# Crystals that contain titanium: calculated density and mean nearest-neighbour distance

For this part of the work we calculated the density and mean nearest-neighbour distance of 15 crystals that contain titanium, using PET-MAD-S 1.6+D3(BJ) as implemented in UPET 0.3.1, and the results are collected in the table below. Unlike the other columns, the mean atomic mass was not calculated but taken from the formula of each crystal.

```
crystal        structure  density (g/cm³)  mean atomic mass (u)  mean nearest-neighbour distance (Å)
TiPtGe      half-Heusler             10.1                 105.2                                2.563
ZrHfTi2Se8          Pmm2              5.6                  83.1                                2.530
Ba2HfTiO6          Fm-3m              7.4                  59.7                                2.172
Ba2TiSnO6           P4mm              6.6                  53.7                                2.132
TiSeS         I2_12_12_1              3.3                  53.0                                2.310
Ba2ZrTiO6           Amm2              6.1                  51.0                                2.122
BaSrTi2O6           P4mm              5.6                  41.7                                2.083
Sr2ZrTiO6          Fm-3m              5.3                  41.0                                2.135
ZrTiN2Cl2           Pmm2              3.6                  39.7                                2.208
TiSnO4              Cmmm              5.7                  38.4                                1.977
SrTiO3            I4/mcm              5.2                  36.7                                2.091
TiO2            I4_1/amd              3.9                  26.6                                1.929
MgTi2O5             Cmcm              3.7                  25.0                                1.882
TiSi5N8              I-4              3.6                  21.5                                1.744
Li8TiO6              R-3              2.8                  13.3                                1.902
```

Among these crystals, TiPtGe has the largest mean nearest-neighbour distance, at 2.563 Å, while TiSi5N8 has the smallest, at 1.744 Å. As the mean nearest-neighbour distance becomes larger, the mean atomic mass generally becomes higher as well, though a few crystals may depart from this pattern.

The comparison between ZrTiN2Cl2 and Ba2TiSnO6 runs the other way. Although the mean nearest-neighbour distance of ZrTiN2Cl2 is larger, at 2.208 Å against 2.132 Å, its mean atomic mass is lower, at 39.7 u against 53.7 u. A further exception appears in the comparison of TiSeS with Ba2HfTiO6, where the larger mean nearest-neighbour distance belongs to TiSeS (2.310 Å as opposed to 2.172 Å) even though the mean atomic mass of TiSeS, 53.0 u, is lower than that of Ba2HfTiO6, 59.7 u.